Collected here are the density of states near the Fermi level, work function and net spin moment per atom of 9 films that contain nickel, as obtained from vdW-DF calculations in SIESTA. All calculations start from structures relaxed earlier with PBEsol.

| crystal | crystal structure | film | DOS within 0.2 eV of the Fermi level (states/eV per atom) | work function (eV) | net moment per atom (μB) |
|---|---|---|---|---|---|
| Ni2Pd(001) | C2/c | 6.3 Å | 1.781 | 4.991 | 0.6 |
| Fe3Ni(111) | Cu3Au type | 4.0 Å | 1.117 | 4.630 | 2.2 |
| CoNiB(110) | Fmmm | 7.1 Å | 0.979 | 4.616 | 0.3 |
| CoNi2(0001) | CdI2 type | 18.0 Å | 1.234 | 4.591 | 1.0 |
| Al2FeNi3(110) | – | 12 Å, Fe at the surface | 0.654 | 4.425 | 0.6 |
| FeNi(110) | P4/mmm | 10.5 Å | 0.885 | 4.424 | 1.7 |
| CoNi6(100) | C2/m | 14.9 Å | 1.372 | 4.287 | 0.8 |
| MnNi3(311) | Cu3Au type | 4.2 Å | 1.162 | 4.280 | 1.3 |
| CoNiRu(010) | P2_1/m | 3.8 Å | 1.731 | 4.064 | 0.7 |

As far as this table shows, the net spin moment per atom cannot be told from the work function.